# Films that contain iron and their calculated maximum atomic spin moment, mean nearest-neighbour distance and work function

The table lists the maximum atomic spin moment, mean nearest-neighbour distance and work function of 9 films that contain iron, as calculated with LDA in VASP.

| crystal | crystal structure | film | max. spin moment of an atom (μB) | mean nearest-neighbour distance (Å) | work function (eV) |
|---|---|---|---|---|---|
| FeNi2Pt(110) | Pmmm | 8.3 Å | 2.817 | 2.449 | 5.544 |
| FeNi(0001) | – | 8 Å, Fe at the surface | 2.075 | 2.412 | 5.653 |
| Fe2CoNi2Rh(100) | – | 12 Å, Rh at the surface | 1.718 | 2.401 | 5.408 |
| Fe2CoNi2Pt(100) | – | 12 Å, Pt at the surface | 1.915 | 2.400 | 5.513 |
| TiFe2Co3(110) | – | 12 Å, Ti at the surface | 2.531 | 2.368 | 4.501 |
| FeCo(110) | CsCl type | 11.7 Å | 2.695 | 2.362 | 5.228 |
| FeNi3(111) | Cu3Au type | 4.0 Å | 2.707 | 2.358 | 5.417 |
| AlFe2Co3(110) | – | 12 Å, Al at the surface | 2.552 | 2.348 | 4.952 |
| Li3AlFeCoO6(010) | – | 8 Å, Fe at the surface | 3.166 | 1.885 | 4.605 |

Among the crystals listed, FeNi(0001) has the largest work function, at 5.653 eV, and TiFe2Co3(110) the smallest, at 4.501 eV. The work function is mostly larger where the mean nearest-neighbour distance is larger.

An exception is formed by TiFe2Co3(110) and FeNi3(111): the mean nearest-neighbour distance of TiFe2Co3(110) (2.368 Å) is larger than that of FeNi3(111) (2.358 Å), yet its work function (4.501 eV) is smaller than that of FeNi3(111) (5.417 eV). The 5 crystals that contain nickel have a mean work function of 5.507 eV, the others one of 4.822 eV. The mean nearest-neighbour distance of TiFe2Co3(110) (2.368 Å) is nearly the same as that of FeNi3(111) (2.358 Å), but the work function differs clearly: 4.501 eV against 5.417 eV.